## Boron-doped crystals, with distance to the site's neighbours and change in volume per atom

This table holds calculated distance to the site's neighbours and change in volume per atom for 10 boron-doped crystals. The method is GFN1-xTB, and the program is tblite.

| crystal | crystal structure | defect | mean distance to neighbours (Å) | change in volume (%) |
|---|---|---|---|---|
| C | Fmmm | B-doped, cell of 48 atoms | 1.492 | 1.141 |
| Si3Ge4Sn | Pmm2 | B-doped, cell of 32 atoms | 2.206 | -2.694 |
| TiN | I4/mmm | B-doped, −1% biaxial strain in the (001) plane, cell of 32 atoms | 2.118 | 0.905 |
| SiC7 | P-43m | B-doped, cell of 32 atoms | 1.727 | 0.976 |
| SiGe2 | Cmcm | B-doped, cell of 24 atoms | 2.211 | -3.803 |
| Si3Ge2Sn | P3m1 | B-doped, cell of 24 atoms | 2.202 | -4.504 |
| Ge3Sn | R3m | B-doped, cell of 28 atoms | 2.225 | -4.649 |
| Si5SnC6 | R3 | B-doped, cell of 24 atoms | 2.029 | 1.851 |
| Si3Ge5 | P3m1 | B-doped, cell of 32 atoms | 2.246 | -2.590 |
| TiC | P6_3/mmc | B-doped, cell of 32 atoms | 2.152 | 1.020 |

The change in volume per atom ranges from -4.649 % for B-doped Ge3Sn up to 1.851 % for B-doped Si5SnC6. Crystals with a larger change in volume per atom mostly have a smaller distance to the site's neighbours. B-doped Si3Ge5 and B-doped Si3Ge2Sn go against this. B-doped Si3Ge5 has the larger change in volume per atom, -2.590 % to -4.504 %, while its distance to the site's neighbours of 2.246 Å is larger than the 2.202 Å of B-doped Si3Ge2Sn. Mean change in volume per atom: -3.648 % for the 5 crystals that contain germanium, 1.179 % for all others.